Below are 16 point defects in crystals that contain niobium. Their outward shift of the neighbours and maximum shift of a host atom were computed at the PET-OMat-S level with UPET 0.3.1.

```
crystal      crystal structure                                                              defect  mean outward shift of neighbours (Å)  max. shift of a host atom (Å)
Nb2PdSe3S3                   –                   Se vacancy (site 1 of 3), sheet, cell of 26 atoms                                  0.11                          0.239
TiNb2MoN4                 P3m1                   Mo-on-Nb antisite (site 2 of 2), cell of 32 atoms                                 -0.02                          0.031
TaNbMn4                  F-43m                                        Nb vacancy, cell of 23 atoms                                 -0.05                          0.107
Ta2NbC3                 I4/mmm                                 Nb-on-Ta antisite, cell of 30 atoms                                  0.02                          0.030
NbMoB4                    Pmmm                           B vacancy (site 1 of 2), cell of 23 atoms                                  0.02                          0.097
NbReSi                   P-62m                          Si vacancy (9-fold site), cell of 26 atoms                                 -0.06                          0.104
TiTa2NbCo8                P3m1  Nb-on-Ta antisite (next to 12 Co, 1 Nb and 3 Ti), cell of 36 atoms                                  0.00                          0.010
ScNbInC                  P-6m2                                         C vacancy, cell of 31 atoms                                  0.05                          0.072
Li2TaNbO6                   R3                                        Ta vacancy, cell of 39 atoms                                  0.28                          0.630
TiNbCN                     R3m                                        Nb vacancy, cell of 27 atoms                                  0.02                          0.138
NbAl6W                    Cmmm                          Al vacancy (site 2 of 3), cell of 31 atoms                                 -0.05                          0.171
ZrNbC2                    R-3m                                         C vacancy, cell of 27 atoms                                  0.09                          0.123
Ti2TaNbAl12               Pmmm                   Ta-on-Al antisite (site 1 of 6), cell of 32 atoms                                  0.02                          0.070
ZrHfNb2O8                I-42m                           O vacancy (4-fold site), cell of 23 atoms                                 -0.39                          0.389
TaNbCN                    P3m1                                 Ta-on-Nb antisite, cell of 36 atoms                                 -0.03                          0.065
TaNbAl12Mo2               Pmmm                                 Al-on-Mo antisite, cell of 32 atoms                                  0.02                          0.088
```

For the Ta vacancy in Li2TaNbO6 the outward shift of the neighbours is 0.28 Å, the largest value in the table. For the O vacancy in ZrHfNb2O8 it is -0.39 Å, the smallest value. Sorting by the maximum shift of a host atom does not put the outward shift of the neighbours in any clear order. The two quantities appear unrelated here.